Here the calculated volume per atom and density are shown for 14 crystals that contain indium. The values come from PBEsol calculations carried out in VASP 6.6.1. No calculation is involved in the mean atomic mass, which is obtained from the formula.

```
crystal	structure	volume per atom (Å³)	density (g/cm³)	mean atomic mass (u)
Rb2LiInCl6	P4/mmm	27.1	3.10	51
Y2Mg3In3	P-6m2	26.3	4.70	74
In2CdSe2S2	C2	26.7	5.01	81
Li3MgIn4	P-4m2	20.8	5.03	63
Li6In5Cd	P3m1	19.0	5.30	61
ZnIn2SnSb4	Pmm2	32.9	5.68	113
Ga3InAs2N2	Fmm2	17.5	5.96	63
AlIn5N6	Cm	14.6	6.51	57
YSc2In3N6	P3m1	12.4	6.78	51
In2BN3	Cmc2_1	11.3	6.90	47
LaAlInN3	P3m1	12.8	6.99	54
AlInPt	half-Heusler	19.4	9.59	112
Hf4AlInC2	P-6m2	16.7	10.91	110
MnInNiAu	F-43m	15.4	11.49	106
```

As a general tendency, the volume per atom and the density move in opposite directions: crystals whose volume per atom is larger usually have a lower density. AlIn5N6 and AlInPt are one counterexample. The volume per atom of AlInPt (19.4 Å³) is larger than that of AlIn5N6 (14.6 Å³), but the density of AlInPt (9.59 g/cm³) is higher than that of AlIn5N6 (6.51 g/cm³).

With a mean atomic mass of 112 u against 57 u for AlIn5N6, the atoms of AlInPt are heavier on average. This is why AlInPt is the denser of the two even though its volume per atom is larger, since density is the mean atomic mass divided by the volume per atom. At 32.9 Å³, the volume per atom of ZnIn2SnSb4 is the largest in this set, while In2BN3 has the smallest volume per atom, 11.3 Å³. If only the 5 crystals that contain nitrogen are considered, the mean volume per atom is 13.7 Å³. The remaining crystals give a mean of 22.7 Å³.